We calculated the lattice parameter a, minimum direct gap and lattice parameter b of 7 crystals of space group Pna2_1 that contain nitrogen with LDA, using VASP 6.6.1, and the results are given below.

```
crystal  a (Å)  minimum direct gap (eV)   b (Å)
MgSiN2   5.246                    4.742  6.4210
ZnSiN2   5.207                    3.858  6.1860
ScGaN2   5.758                    3.170  6.7700
MgGeN2   5.460                    2.970  6.5653
ScInN2   6.070                    2.288  6.9985
ScBN2    4.829                    1.776  6.4159
ZnSnN2   5.788                    0.260  6.6544
```

On the whole, the lattice parameter b rose with the lattice parameter a, though not in every case. ZnSiN2 and ScBN2 went against this. ZnSiN2 had the larger lattice parameter a, 5.207 Å against 4.829 Å, but its lattice parameter b, 6.1860 Å, was smaller than the 6.4159 Å of ScBN2. The smallest lattice parameter b in the table belonged to ZnSiN2 (6.1860 Å), the largest to ScInN2 (6.9985 Å).